**Change in volume per atom and distance to the site's neighbours in a set of point defects in crystals that contain gallium**

This table gives calculated values of the change in volume per atom and distance to the site's neighbours for 14 point defects in crystals that contain gallium, with every calculation done in UPET 0.3.1 at the PET-OMat-S level.

```
crystal	crystal structure	defect	change in volume (%)	mean distance to neighbours (Å)
Hf3GaC	Cmcm	8.33% Mn	-2.2	2.11
Al5GaP6	C222	10% Si	-1.2	2.31
GaAlP2	Cm	12.5% Ni	-1.2	2.25
ScZrGa2Ge2	Amm2	Ti-doped, cell of 36 atoms	-0.9	2.96
AlGa3P4	P3m1	8.33% Si	-0.8	2.31
GaInAsP	Cm	S-doped, cell of 24 atoms	-0.5	2.60
GaAlAs2	Cm	8.33% Si	-0.4	2.41
GaP	wurtzite	Al-doped, cell of 48 atoms	0.0	2.38
AlGa7P6N2	R3m	C-doped, cell of 48 atoms	0.1	2.12
GaAlN2	P3m1	25% Mn, +2% biaxial strain in the (0001) plane	0.6	1.97
AlGa2InAs4	Pm	Ge-doped, cell of 32 atoms	0.6	2.53
AlGaCu2S4	I-42m	10% Zn	0.8	2.35
Ga2O3	R-3c	Zn-doped, cell of 40 atoms	0.8	2.13
Ti2GaC	P6_3/mmc	25% B	1.7	2.17
```

The change in volume per atom ranges from −2.2 % for Hf3GaC with 8.33% Mn, which has the smallest change in volume per atom, up to 1.7 % for Ti2GaC with 25% B, which has the largest change in volume per atom. The change in volume per atom does not follow the distance to the site's neighbours in any obvious pattern across this set of crystals. The crystals Hf3GaC with 8.33% Mn and Zn-doped Ga2O3 show that a similar distance to the site's neighbours does not mean a similar change in volume per atom, since their distance to the site's neighbours values are 2.11 Å and 2.13 Å but their change in volume per atom values are −2.2 % and 0.8 %.